The table lists the minimum direct gaps of 10 crystals that contain oxygen, calculated with HSE06@PBE in GPAW. Before the properties were calculated, each structure had been relaxed at the PBEsol level. The mean atomic mass column was determined from the composition alone and did not depend on the calculations.

```
crystal     structure  mean atomic mass (u)  minimum direct gap (eV)
SrMgSO            R3m                 40.00                    3.424
MgSnO3           C2/m                 38.20                    3.427
BaO          P6_3/mmc                 76.66                    3.620
K2TaNbO6          R3m                 44.80                    3.855
Hf2SnPb3O9       P3m1                 82.75                    4.160
NaSr2IO6        Fm-3m                 42.11                    4.422
GeO2           P6_322                 34.88                    5.285
GaPN2O             Cm                 28.94                    5.606
BaSO3          P2_1/m                 43.48                    5.839
LaAlO3           R-3c                 42.78                    5.992
```

Within this table, the mean atomic mass could not be predicted from the minimum direct gap. With 5.992 eV, LaAlO3 showed the largest minimum direct gap of all entries. At the other end, the minimum direct gap of SrMgSO was 3.424 eV.